Listed here are degree of spin polarisation near the Fermi level and mean nearest-neighbour distance for 14 crystals that contain cobalt. The values were obtained from calculations with LDA in Quantum ESPRESSO 7.5.

| crystal | degree of spin polarisation (%) | mean nearest-neighbour distance (Å) |
|---|---|---|
| Fe4Co3Pd (Im-3m) | 72.54 | 2.446 |
| Fe4CoNiPd2 (R3m) | 71.11 | 2.377 |
| CoO (rock salt) | 66.16 | 2.044 |
| GaInCo4 (P-6m2) | 64.40 | 2.357 |
| Co2Pd (CdI2 type) | 58.64 | 2.434 |
| CrCoAs (P4/nmm) | 57.53 | 2.340 |
| Co2B (I4/mcm) | 48.97 | 2.078 |
| CrCdFeCo (F-43m) | 43.11 | 2.568 |
| Al2Fe4Co (R-3m) | 42.96 | 2.362 |
| VAlCo2 (Heusler) | 29.46 | 2.434 |
| Ga2Fe4Co (R-3m) | 18.78 | 2.377 |
| In2Fe4Co (R-3m) | 17.07 | 2.420 |
| Fe2Co (Cmmm) | 16.29 | 2.396 |
| MnCoNi2 (Pmmm) | 6.10 | 2.387 |

In these data, the mean nearest-neighbour distance gives no clear indication of the degree of spin polarisation near the Fermi level. CrCdFeCo shows the largest mean nearest-neighbour distance of the table and CoO the smallest.